Listed below are the entropy at 298 K and elastic constant C11 of 17 crystals of three elements, as calculated with PET-OMAD-S using UPET.

```
crystal	entropy at 298 K (J/(K·mol of atoms))	C11 (GPa)
Pb3Te2S (P-3m1)	53	71
LuTlS2 (R-3m)	45	67
MgZnTe2 (R3m)	40	64
K3Cu3P2 (R-3m)	39	46
MgScAg2 (Heusler)	38	96
Ga2BiP (I-42d)	37	83
Al2CuAg (R3m)	33	142
Ga2AsP (P-4m2)	30	135
La2SO2 (P-3m1)	29	162
CaFe2As2 (I4/mmm)	28	205
LaRu3B2 (P6/mmm)	28	312
KTcO4 (I4_1/a)	28	33
In2BP3 (I-4m2)	26	139
ZrHfN2 (R-3m)	21	432
PbAs2O6 (P-31m)	20	258
ScBO3 (R-3c)	14	328
GaAlN2 (P-4m2)	14	363
```

- Where the entropy at 298 K is higher, the elastic constant C11 is mostly lower.
- This trend is not followed by MgScAg2 and KTcO4. For MgScAg2, the entropy at 298 K is 38 J/(K·mol of atoms) and the elastic constant C11 is 96 GPa, while for KTcO4 they are 28 J/(K·mol of atoms) and 33 GPa. Thus the entropy at 298 K of MgScAg2 is higher, but its elastic constant C11 is higher.
- The 3 crystals that contain sulfur have a mean entropy at 298 K of 42 J/(K·mol of atoms), whereas the mean for the remaining crystals is 28 J/(K·mol of atoms).